### Notes on elastic constant C11, transverse speed of sound, Poisson's ratio and formation energy of crystals of space group P3m1 that contain selenium

The table below lists the elastic constant C11, transverse speed of sound, Poisson's ratio and formation energy of 16 crystals of space group P3m1 that contain selenium, which I calculated with PET-MAD-S 1.6 in UPET.

\begin{tabular}{lrrrr}
\hline
crystal & C11 (GPa) & transverse speed of sound (km/s) & Poisson's ratio & formation energy (eV/atom) \\
\hline
Mg5Hg3SeS7 & 78.6 & 1.98 & 0.359 & -1.104 \\
Mg5HgTe4Se2 & 58.5 & 1.74 & 0.348 & -1.042 \\
Zn8Se3S5 & 114.5 & 2.64 & 0.299 & -0.954 \\
Zn6Se5S & 104.4 & 2.41 & 0.296 & -0.886 \\
Zn2Cd2SeS3 & 89.4 & 2.15 & 0.341 & -0.872 \\
Mg3Cd3Te5Se & 52.5 & 1.57 & 0.359 & -0.864 \\
Cd6Se5S & 73.9 & 1.73 & 0.354 & -0.771 \\
Zn3CdTe2Se2 & 75.6 & 1.96 & 0.308 & -0.656 \\
Cd4Te2SeS & 65.2 & 1.64 & 0.349 & -0.654 \\
Mg2Cu4Se3S3 & 95.4 & 2.03 & 0.378 & -0.595 \\
Zn3Cd3Te5Se & 65.4 & 1.77 & 0.319 & -0.583 \\
MgCu3Se2S2 & 98.8 & 1.95 & 0.390 & -0.545 \\
CdHgSeS & 73.1 & 1.51 & 0.372 & -0.519 \\
Cd4Hg2Te3Se3 & 59.1 & 1.41 & 0.364 & -0.514 \\
BeCdTeSe & 81.2 & 2.15 & 0.293 & -0.492 \\
Hg6Se5S & 67.1 & 1.37 & 0.363 & -0.248 \\
\hline
\end{tabular}

Zn8Se3S5 has the highest elastic constant C11 in the table, 114.5 GPa, and Mg3Cd3Te5Se has the lowest elastic constant C11, 52.5 GPa. On the whole, the transverse speed of sound is higher where the elastic constant C11 is higher. I note CdHgSeS against Mg5HgTe4Se2 as an exception: the elastic constant C11 is 73.1 GPa vs. 58.5 GPa, so the elastic constant C11 of CdHgSeS is higher, while its transverse speed of sound, 1.51 km/s, is lower than the 1.74 km/s I get for Mg5HgTe4Se2. Mean elastic constant C11: 65.4 GPa for the 7 crystals that contain tellurium, 88.4 GPa for the others. Going down the group in the series Zn6Se5S 104.4 GPa, Cd6Se5S 73.9 GPa, Hg6Se5S 67.1 GPa, the elastic constant C11 falls at every step.